All values of net spin moment per atom and work function in this table come from rVV10 calculations performed with VASP 6.6.1 on 6 films that contain iron. Before these calculations, the structures had been relaxed with PBEsol.

```
crystal      crystal structure    film  net moment per atom (μB)  work function (eV)
Fe3Ni(111)          Cu3Au type   8.0 Å                     1.932                5.26
Fe3Pd(110)               Fm-3m   8.3 Å                     2.171                4.97
FeNi(110)               P4/mmm  10.5 Å                     1.636                4.90
FeW3(110)                Fm-3m   4.4 Å                     0.308                4.90
FeTe(11-20)          NiAs type   8.0 Å                     0.803                4.69
FeGe(001)                P2_13   9.2 Å                     0.674                4.57
```

Of all entries, FeW3(110) has the smallest net spin moment per atom at 0.308 μB, whereas Fe3Pd(110) reaches 2.171 μB, the largest net spin moment per atom listed. In most cases, a larger work function goes together with a larger net spin moment per atom. Compared with FeTe(11-20), FeW3(110) has a larger work function (4.90 eV vs. 4.69 eV) and still a smaller net spin moment per atom (0.308 μB vs. 0.803 μB), contrary to the trend.